Calculated values of densities of states near the Fermi level follow for 13 crystals of two elements. Method: LDA (VWN). Program: FLEUR. The structures used here were relaxed in advance at the r2SCAN level. Unlike the other columns, mean atomic mass follows from the formula alone.

\begin{tabular}{lrrr}
\hline
crystal & structure & mean atomic mass (u) & DOS within 0.2 eV of the Fermi level (states/eV per atom) \\
\hline
Ni3Ru & Cu3Au type & 69.3 & 1.79 \\
Hf5Cd & P-62m & 167.5 & 0.80 \\
Ti3Al4 & I4/mmm & 35.9 & 0.80 \\
YPt3 & Cu3Au type & 168.5 & 0.76 \\
ScNi2 & cubic Laves & 54.1 & 0.72 \\
AlRe3 & Cmcm & 146.4 & 0.71 \\
Hf5Se4 & I4/m & 134.3 & 0.48 \\
Al2Ni & C2/m & 37.6 & 0.42 \\
BiO2 & P4\_2/mnm & 80.3 & 0.38 \\
CuAu7 & Fm-3m & 180.3 & 0.32 \\
Mg2Ge & P4/nmm & 40.4 & 0.28 \\
ZnS & rock salt & 48.7 & 0.28 \\
Cu3Sn & Pmmn & 77.3 & 0.27 \\
\hline
\end{tabular}

Of the crystals listed, Ni3Ru has the highest density of states near the Fermi level (1.79 states/eV per atom). The lowest belongs to Cu3Sn (0.27 states/eV per atom). There is no clear relation between the density of states near the Fermi level and the mean atomic mass in this table. Mean density of states near the Fermi level: 0.98 states/eV per atom for the 3 crystals that contain nickel, 0.51 states/eV per atom for the rest. ScNi2 and AlRe3 have nearly the same density of states near the Fermi level (0.72 states/eV per atom and 0.71 states/eV per atom) but clearly different mean atomic mass: 54.1 u against 146.4 u.